Below are mean nearest-neighbour distance, minimum optical phonon frequency, maximum zone-centre phonon frequency without LO shift and minimum direct gap of 6 crystals of space group Cmmm. All values were calculated with PBE using the unnamed code.

```
crystal      mean nearest-neighbour distance (Å)  min. optical phonon at Γ (cm⁻¹)  max. phonon at Γ, no LO shift (cm⁻¹)  minimum direct gap (eV)
ZrTiO4                                    2.0047                           -215.8                                 761.6                     2.23
Ba4MgZr5O15                               2.2359                           -212.3                                 813.5                     3.01
InPO4                                     1.7883                           -158.9                                 819.7                     0.78
SrCaZr2O6                                 2.1916                           -114.0                                 734.7                     3.36
MgZnO2                                    1.9690                             71.8                                 569.7                     2.02
Mg3ZnO4                                   2.1241                            142.8                                 542.0                     3.21
```

The mean nearest-neighbour distance ranges from 1.7883 Å for InPO4 to 2.2359 Å for Ba4MgZr5O15. As a rule, the entries with larger minimum direct gaps also show larger mean nearest-neighbour distances. SrCaZr2O6 and Ba4MgZr5O15 go against this: SrCaZr2O6 has the larger minimum direct gap (3.36 eV against 3.01 eV), yet its mean nearest-neighbour distance is smaller, 2.1916 Å against 2.2359 Å. Phonon table: negative frequencies stand for imaginary ones. Where they appear, the structure is not stable in this arrangement.